## Minimum direct gaps for a set of crystals that contain indium

Below are 9 crystals that contain indium with their minimum direct gaps. The values come from calculations with r2SCAN0, run in VASP 6.6.1. The geometries used here were relaxed with another method, PBEsol. Mean atomic mass is fixed by the formula. It is not an output of the calculations.

```
crystal,minimum direct gap (eV),mean atomic mass (u)
Sc2AlInO6 (P-6m2),5.443,32.77
Al2InN3 (P-3m1),5.427,35.13
Y2GaInO6 (P-6m2),5.346,45.83
AlGaIn2O6 (R3),5.198,42.23
Y5InN6 (C2/m),3.407,53.62
Sc3InN4 (Cmmm),2.869,38.21
AlInAs2 (P-4m2),2.461,72.91
In3AsP2 (P3m1),1.889,80.22
AlInBiAs (Pmm2),0.395,106.43
```

- The minimum direct gap is largest for Sc2AlInO6 (5.443 eV) and smallest for AlInBiAs (0.395 eV).
- The mean atomic mass and the minimum direct gap tend to move in opposite directions. A higher mean atomic mass mostly goes with a smaller minimum direct gap.
- The tendency does not hold for Y2GaInO6 and Sc3InN4. The mean atomic mass of Y2GaInO6 is higher (45.83 u, against 38.21 u for Sc3InN4). Its minimum direct gap is larger (5.346 eV, against 2.869 eV).
- Split the table into the 3 crystals that contain arsenic and the rest. The mean minimum direct gap is 1.582 eV for the first group and 4.615 eV for the second.